# The change in volume per atom, substitution energy and distance to the site's neighbours of silver-doped crystals

The table lists the change in volume per atom, substitution energy and distance to the site's neighbours of 9 silver-doped crystals. The values were calculated with PBE in Quantum ESPRESSO 7.5.

<table>
<tr><th>crystal</th><th>crystal structure</th><th>defect</th><th>change in volume (%)</th><th>substitution energy (eV)</th><th>mean distance to neighbours (Å)</th></tr>
<tr><td>Zr2Au</td><td>I4/mmm</td><td>Ag-doped, cell of 27 atoms</td><td>0.06</td><td>0.91</td><td>3.0901</td></tr>
<tr><td>PdIr2</td><td>I4/mmm</td><td>Ag-doped, cell of 27 atoms</td><td>0.63</td><td>1.11</td><td>2.7703</td></tr>
<tr><td>TiNbRu2</td><td>Heusler</td><td>Ag-doped, cell of 32 atoms</td><td>0.92</td><td>1.78</td><td>2.7664</td></tr>
<tr><td>ZnBeO2</td><td>I-42d</td><td>Ag-doped, cell of 40 atoms</td><td>1.37</td><td>3.80</td><td>2.1748</td></tr>
<tr><td>Co</td><td>fcc</td><td>Ag-doped, cell of 27 atoms</td><td>2.19</td><td>1.46</td><td>2.5774</td></tr>
<tr><td>YNi2Si2</td><td>I4/mmm</td><td>Ag-doped, cell of 25 atoms</td><td>2.27</td><td>1.49</td><td>2.4741</td></tr>
<tr><td>Ni</td><td>fcc</td><td>Ag-doped, cell of 27 atoms</td><td>2.52</td><td>1.22</td><td>2.5610</td></tr>
<tr><td>MgTiB2O6</td><td>R-3</td><td>Ag-doped, cell of 40 atoms</td><td>2.64</td><td>6.42</td><td>2.2812</td></tr>
<tr><td>CoNi2S4</td><td>I4_1/amd</td><td>Ag-doped, cell of 28 atoms</td><td>4.22</td><td>1.24</td><td>2.4145</td></tr>
</table>

The table shows a tendency. The higher the substitution energy, the smaller the distance to the site's neighbours, in most cases. The tendency does not hold for Ag-doped TiNbRu2 and Ag-doped CoNi2S4. The substitution energy of Ag-doped TiNbRu2 is higher: 1.78 eV against 1.24 eV. But its distance to the site's neighbours is larger: 2.7664 Å against 2.4145 Å. The substitution energy of Ag-doped MgTiB2O6 is 6.42 eV. This is the highest value in the table. The substitution energy of Ag-doped Zr2Au is the lowest, at 0.91 eV. The energies refer to neutral defects, with atoms exchanged with the pure elements.